## Worked example: formation energy, volume per atom and maximum zone-centre phonon frequency without LO shift for crystals that contain indium

Each row of the table is one of 9 crystals that contain indium. The columns give formation energy, volume per atom and maximum zone-centre phonon frequency without LO shift, calculated with MACE-MPA-0 and the program MACE.

| crystal | formation energy (eV/atom) | volume per atom (Å³) | max. phonon at Γ, no LO shift (cm⁻¹) |
|---|---|---|---|
| InBi5 (P-62m) | 0.0870 | 31.12 | 72.40 |
| InBSbAs (Pmm2) | 0.1975 | 22.81 | 404.29 |
| KInO2 (R-3m) | −1.4351 | 17.52 | 477.12 |
| In8Te3SO8 (P4/mmm) | −1.0277 | 17.48 | 543.37 |
| In3Cu5O4 (C2/m) | −0.5092 | 16.74 | 652.51 |
| InPt3 (Cu3Au type) | −0.3811 | 16.68 | 162.39 |
| ScInO3 (R3c) | −2.6797 | 12.62 | 605.89 |
| YIn4B3N8 (P3m1) | 0.1070 | 12.43 | 1075.72 |
| ScInN2 (Pmm2) | −0.8214 | 12.21 | 569.59 |

Plotting the formation energy against the volume per atom would give a scattered picture. In this table the two show no clear connection.